## Computed elastic constant C11, maximum zone-centre phonon frequency without LO shift and volume per atom for crystals of space group P-6

We calculate elastic constant C11, maximum zone-centre phonon frequency without LO shift and volume per atom for 17 crystals of space group P-6 with MACE-MPA-0, running MACE, and list the results below.

\begin{tabular}{lrrr}
\hline
crystal & C11 (GPa) & max. phonon at Γ, no LO shift (cm⁻¹) & volume per atom (Å³) \\
\hline
CaHgSnSe3 & 13.4 & 242.2 & 34.6 \\
Si3Pb3N8 & 100.5 & 790.9 & 14.4 \\
NbRuN2 & 154.1 & 518.5 & 11.0 \\
Mn3Pt3SbP2 & 163.8 & 330.7 & 16.0 \\
Ni6SiGeSn & 201.3 & 365.7 & 12.8 \\
Ti3Ni3SiGe2 & 221.1 & 382.5 & 13.8 \\
TaCrWN3 & 228.9 & 584.6 & 10.2 \\
Ti3Pt3Si2Ge & 239.8 & 377.1 & 15.2 \\
LiMgPt4 & 262.3 & 349.7 & 15.2 \\
Ta3Pt3SiGe2 & 275.4 & 400.8 & 15.9 \\
HfMoCN & 308.6 & 621.7 & 11.9 \\
Ta3Ru3SiGe2 & 319.7 & 379.7 & 15.4 \\
Ti2Ru2AsP & 334.2 & 361.4 & 14.5 \\
Co3W3SiGe2 & 339.1 & 395.6 & 13.0 \\
TiTaWN3 & 346.0 & 572.7 & 10.7 \\
TaIr6SiGe & 357.4 & 259.9 & 14.5 \\
HfTa2N3 & 375.2 & 509.8 & 11.7 \\
\hline
\end{tabular}

The elastic constant C11 spans from 13.4 GPa for CaHgSnSe3 to 375.2 GPa for HfTa2N3. For this set, knowing the volume per atom tells us little about the elastic constant C11. Mean elastic constant C11: 317.1 GPa for the 6 crystals that contain tantalum, 212.6 GPa for all others. Si3Pb3N8 and TaIr6SiGe have nearly the same volume per atom (14.4 Å³ and 14.5 Å³), but their elastic constant C11 differs clearly: 100.5 GPa against 357.4 GPa.